Calculated band gaps of crystals that contain tellurium

Calculated values of band gaps follow for 7 crystals that contain tellurium. Method: revPBE. Program: GPAW 26.7.0. The crystal structures were relaxed beforehand, with PBE. Do not count the mean atomic mass among the results. You can work it out from the formula.

```
crystal     structure  mean atomic mass (u)  band gap (eV)
MgTe      zinc blende                  76.0          2.336
MgZn3Te4        P-43m                  91.4          1.352
TeO3             R-3c                  43.9          1.201
CdTe      zinc blende                 120.0          0.745
Sb4Te5Se         C2/m                 120.4          0.183
Hg2TeSe          P3m1                 151.9          0.000
VCrTe3            R-3                  97.1          0.000
```

Now compare mean atomic mass and band gap. Crystals with a higher mean atomic mass mostly have a smaller band gap. This is a tendency, not a strict rule. Here is a case that breaks the rule. Sb4Te5Se has a mean atomic mass of 120.4 u, VCrTe3 one of 97.1 u. So the mean atomic mass is higher for Sb4Te5Se. Its band gap is 0.183 eV, though, and that is larger than 0.000 eV for VCrTe3.